We look at the Fermi velocity and density of states near the Fermi level of 8 crystals of two elements. The numbers are calculated, not measured. The method is PBE, and the program is Quantum ESPRESSO. Note the difference in origin: the mean atomic mass is set by the formula, while the other values are calculated.

\begin{tabular}{lrrrr}
\hline
crystal & structure & mean Fermi velocity (×10⁵ m/s) & DOS within 0.2 eV of the Fermi level (states/eV per atom) & mean atomic mass (u) \\
\hline
W3Mo & R-3m & 7.55 & 0.49 & 161.9 \\
CuW2 & fluorite & 4.45 & 0.88 & 143.7 \\
HfNi & Cmcm & 3.29 & 0.67 & 118.6 \\
TiTa & CsCl type & 3.60 & 2.07 & 114.4 \\
PtSi & zinc blende & 9.46 & 0.41 & 111.6 \\
Cu2Pt & CdI2 type & 8.00 & 0.37 & 107.4 \\
FeMo2 & Fmmm & 5.28 & 0.69 & 82.6 \\
SiSn & P2/c & 9.32 & 0.45 & 73.4 \\
\hline
\end{tabular}

Of all crystals in the table, PtSi has the highest Fermi velocity, at 9.46 ×10⁵ m/s. The lowest Fermi velocity belongs to HfNi, at 3.29 ×10⁵ m/s. A higher density of states near the Fermi level usually means a lower Fermi velocity in this table. The link is a tendency, not an exact one. CuW2 and HfNi do not fit the tendency. CuW2 has a higher density of states near the Fermi level (0.88 states/eV per atom, against 0.67 states/eV per atom for HfNi). Its Fermi velocity is higher all the same (4.45 ×10⁵ m/s, against 3.29 ×10⁵ m/s).